## Calculated band gaps of crystals of space group R3m that contain arsenic

The band gaps of 11 crystals of space group R3m that contain arsenic were computed at the r2SCAN+D3(BJ) level with VASP 6.6.1. The table below gives the results. The calculations used structures relaxed beforehand with PBE. Unlike the other columns, the mean atomic mass came from the formula rather than from the calculations.

| crystal | mean atomic mass (u) | band gap (eV) |
|---|---|---|
| Al4AsP3 | 34.47 | 1.669 |
| Al4SbAsP2 | 45.82 | 0.571 |
| Ga3AlAs4 | 66.98 | 0.868 |
| Ga5As4P | 67.93 | 0.811 |
| ZnGeAs2 | 71.96 | 0.000 |
| Ga2In3As3N2 | 73.67 | 0.000 |
| Al3GaSb3As | 73.86 | 0.464 |
| GaInAs2 | 83.60 | 0.000 |
| In2AsP | 83.88 | 0.273 |
| Ga2In3Sb2As3 | 95.22 | 0.000 |
| GaIn3Sb2As2 | 100.94 | 0.000 |

The 4 crystals that contain aluminium had a mean band gap of 0.893 eV. The others had a mean of 0.155 eV. Crystals with a higher mean atomic mass mostly had a smaller band gap. Against this, In2AsP had a higher mean atomic mass than ZnGeAs2 (83.88 u and 71.96 u), while its band gap was larger (0.273 eV and 0.000 eV).